## Computed net spin moment per atom and work function of films that contain cobalt

For this part of the report, 13 films that contain cobalt were calculated with LDA in SIESTA, and their net spin moment per atom and work function are given in the table.

| crystal | crystal structure | film | net moment per atom (μB) | work function (eV) |
|---|---|---|---|---|
| CoCu(11-20) | WC type | 7.4 Å | 0.780 | 4.588 |
| FeCo(010) | – | 12 Å, Fe at the surface | 2.133 | 4.917 |
| Fe2Co3Mo(010) | – | 12 Å, Mo at the surface | 1.347 | 4.574 |
| CoAg(001) | – | 8 Å, Co at the surface | 0.934 | 4.332 |
| CoNi2Pd3(100) | C2/m | 12.8 Å | 0.711 | 5.277 |
| CoNi(11-20) | WC type | 4.9 Å | 1.213 | 4.476 |
| Co3Ni2(0001) | – | 10 Å, Ni at the surface | 1.202 | 4.977 |
| Fe2Co3W(010) | – | 12 Å, W at the surface | 1.310 | 4.874 |
| CdCoIrSi(110) | P4mm | 4.0 Å | 0.288 | 4.819 |
| Fe2CoNi2Rh(100) | – | 12 Å, Rh at the surface | 1.046 | 5.248 |
| FeCoNi(010) | Imm2 | 5.2 Å | 1.677 | 4.700 |
| Ga6Co4Cu5(110) | – | 10 Å, Co at the surface | 0.372 | 4.670 |
| Co3Cu2(0001) | – | 10 Å, Cu at the surface | 0.885 | 5.182 |

At the top end, the work function of CoNi2Pd3(100) was 5.277 eV. At the bottom end was CoAg(001), with a work function of 4.332 eV. No clear relation between net spin moment per atom and work function could be seen in this table.